Maximum atomic spin moments computed for a set of crystals that contain nickel

This table gives computed maximum atomic spin moments for 10 crystals that contain nickel. The calculations used PBEsol as implemented in GPAW. The mean atomic mass follows from the composition. It is not an output of the calculations. Some of these crystals exist only on paper. The calculations do not show which of them can be made.

| crystal | structure | mean atomic mass (u) | max. spin moment of an atom (μB) |
|---|---|---|---|
| ScNi4N5 | P4/mmm | 35 | 0.089 |
| Na5NiSN2 | P4/mmm | 26 | 0.510 |
| Co2NiB | Pnma | 47 | 1.160 |
| NiWPb2O6 | Fm-3m | 75 | 1.619 |
| CoNi | Pmmn | 59 | 1.692 |
| CoNi2 | P-3m1 | 59 | 1.713 |
| Fe3Ni5 | Amm2 | 58 | 2.466 |
| FeCoNi2 | Pm | 58 | 2.604 |
| MnFe2Ni7Pd2 | Pmm2 | 66 | 3.229 |
| Mn2NiCuSb2 | P-4m2 | 79 | 3.709 |

A higher mean atomic mass usually goes with a larger maximum atomic spin moment in this set. An exception appears for NiWPb2O6 and FeCoNi2. Their mean atomic masses are 75 u and 58 u, so the mean atomic mass of NiWPb2O6 is higher. Their maximum atomic spin moments are 1.619 μB and 2.604 μB, so the maximum atomic spin moment of NiWPb2O6 is smaller.